Each row of the table is one of 18 crystals that contain oxygen. The columns hold density and volume per atom, and these were computed in UPET with PET-OMat-S+D3(BJ).

```json
[
  {"crystal": "Nd2Hf2O7", "structure": "Fd-3m", "density (g/cm³)": 8.3, "volume per atom (Å³)": 13.74},
  {"crystal": "SnPbO2", "structure": "P4mm", "density (g/cm³)": 8.1, "volume per atom (Å³)": 18.44},
  {"crystal": "HfSiO4", "structure": "Cmmm", "density (g/cm³)": 7.3, "volume per atom (Å³)": 10.20},
  {"crystal": "Ba2LaRuO6", "structure": "R-3", "density (g/cm³)": 6.4, "volume per atom (Å³)": 15.76},
  {"crystal": "Cu7AgO4", "structure": "R-3m", "density (g/cm³)": 6.4, "volume per atom (Å³)": 13.28},
  {"crystal": "LuYAl2O6", "structure": "P-3m1", "density (g/cm³)": 6.0, "volume per atom (Å³)": 11.49},
  {"crystal": "SnSiO4", "structure": "P2_1/c", "density (g/cm³)": 5.9, "volume per atom (Å³)": 9.95},
  {"crystal": "ZrHfSi2O8", "structure": "Amm2", "density (g/cm³)": 5.6, "volume per atom (Å³)": 11.13},
  {"crystal": "Sr2ZrTiO6", "structure": "Fm-3m", "density (g/cm³)": 5.2, "volume per atom (Å³)": 13.10},
  {"crystal": "MgZn3O4", "structure": "Cm", "density (g/cm³)": 4.9, "volume per atom (Å³)": 12.07},
  {"crystal": "V2WMoO10", "structure": "P-4", "density (g/cm³)": 4.7, "volume per atom (Å³)": 13.62},
  {"crystal": "MgZnO2", "structure": "Cm", "density (g/cm³)": 4.2, "volume per atom (Å³)": 12.01},
  {"crystal": "Al2Ge4O11", "structure": "P-1", "density (g/cm³)": 3.6, "volume per atom (Å³)": 13.95},
  {"crystal": "K2Al2Sb2O7", "structure": "P-3m1", "density (g/cm³)": 3.6, "volume per atom (Å³)": 17.31},
  {"crystal": "Li4TiO4", "structure": "Cmcm", "density (g/cm³)": 2.7, "volume per atom (Å³)": 9.72},
  {"crystal": "Li3PO4", "structure": "Pnma", "density (g/cm³)": 2.5, "volume per atom (Å³)": 9.65},
  {"crystal": "MnC2O6", "structure": "P2_1/c", "density (g/cm³)": 2.2, "volume per atom (Å³)": 14.47},
  {"crystal": "TiO2", "structure": "Fd-3m", "density (g/cm³)": 1.8, "volume per atom (Å³)": 24.62}
]
```

We find no clear trend connecting density and volume per atom for these crystals. Density is mass per volume, and per atom this reads as mean atomic mass divided by volume per atom. In u and Å³ the ratio is multiplied by 1.6605 to give g/cm³.

Averaged over the 3 crystals that contain hafnium, the density is 7.1 g/cm³. Averaged over all other crystals, it is 4.5 g/cm³. For the density, the two ends of the range are Nd2Hf2O7 and TiO2. Nd2Hf2O7 sits at the top with 8.3 g/cm³, and TiO2 sits at the bottom with 1.8 g/cm³.